## Results for crystals that contain cadmium: volume per atom and minimum direct gap

This table lists the volume per atom and minimum direct gap of 15 crystals that contain cadmium, calculated with rev-vdW-DF2 in Quantum ESPRESSO.

\begin{tabular}{lrrr}
\hline
crystal & structure & volume per atom (Å³) & minimum direct gap (eV) \\
\hline
CdSiCl6 & R3 & 24.4 & 3.59 \\
Mg3CdO4 & Pm-3m & 10.7 & 3.08 \\
CdGe2Br6 & P-3m1 & 29.5 & 2.25 \\
CdPb2Br6 & P3m1 & 33.1 & 2.20 \\
Cd3SnBr8 & P-6m2 & 32.3 & 1.81 \\
CdSnP2S6 & R-3 & 23.2 & 1.40 \\
CdSnO2 & P4/nmm & 16.2 & 1.32 \\
CdPSe3 & R-3 & 25.0 & 1.25 \\
Sc4CdTe7 & P-3m1 & 29.6 & 1.09 \\
CdSn5O6 & P4mm & 18.0 & 1.08 \\
CdS & P3\_221 & 21.7 & 1.04 \\
CdSnS2 & R3m & 27.8 & 0.90 \\
Ga2Cd2O5 & P-3m1 & 11.8 & 0.86 \\
CdSe & zinc blende & 29.1 & 0.35 \\
CdGeSb2Se5 & P3m1 & 25.3 & 0.22 \\
\hline
\end{tabular}

At 3.59 eV, the minimum direct gap of CdSiCl6 is the largest minimum direct gap here. The smallest minimum direct gap is that of CdGeSb2Se5, at 0.22 eV. Knowing the minimum direct gap of a crystal here doesn't tell you much about its volume per atom. The 3 crystals that contain selenium have a mean minimum direct gap of 0.61 eV, the others one of 1.72 eV.